The 7 crystals of two elements below are listed with their volume per atom, effective hole mass and band gap, computed by rev-vdW-DF2 in CP2K.

```
crystal	volume per atom (Å³)	hole mass (mₑ)	band gap (eV)
Si3Ge7 (R3m)	22.874	0.06	0.3
SiGe2 (I-4m2)	22.668	0.09	0.5
CdF2 (fluorite)	13.504	2.74	2.8
V2O5 (P2_1/m)	11.553	2.66	1.5
TiO2 (I4_1/amd)	11.549	1.43	2.0
MgF2 (fluorite)	10.216	2.01	6.2
SiO2 (I4_1/amd)	8.766	2.49	5.8
```

A larger band gap mostly goes with a smaller volume per atom in these crystals. The trend does not hold for CdF2 relative to V2O5: band gap 2.8 eV against 1.5 eV, volume per atom 13.504 Å³ against 11.553 Å³. The crystal with the larger band gap thus has the larger volume per atom. Of the crystals listed, MgF2 has the largest band gap (6.2 eV) and Si3Ge7 the smallest (0.3 eV).